## Surface energy, mean nearest-neighbour distance and ionisation energy in films with (010) faces that contain oxygen, calculated values

The surface energy, mean nearest-neighbour distance and ionisation energy shown for these 7 films with (010) faces that contain oxygen come from PBEsol calculations run in Quantum ESPRESSO 7.5.

```
crystal         crystal structure    film  surface energy (J/m²)  mean nearest-neighbour distance (Å)  ionisation energy (eV)
K2PdO2(010)                  Immm   5.3 Å                    0.5                                2.199                    1.57
In2CuAuO4(010)               C2/m   5.0 Å                    1.0                                1.961                    4.63
GeSnO4(010)                  Cmmm   6.6 Å                    1.0                                1.924                    7.72
Sc2HfGeO7(010)                 Cm  13.2 Å                    1.2                                1.879                    6.78
Hf3SiO8(010)                 Cmmm   9.9 Å                    1.1                                1.872                    7.13
Ge2N2O(010)                Cmc2_1   5.8 Å                    1.6                                1.760                    6.44
SiO2(010)                  Pna2_1  14.1 Å                    2.0                                1.602                    8.01
```

Crystals with a higher surface energy tend to have a smaller mean nearest-neighbour distance, though not in every case. Sc2HfGeO7(010) has a higher surface energy than Hf3SiO8(010) (1.2 J/m² against 1.1 J/m²). Its mean nearest-neighbour distance, at 1.879 Å, is nevertheless larger than the 1.872 Å of Hf3SiO8(010).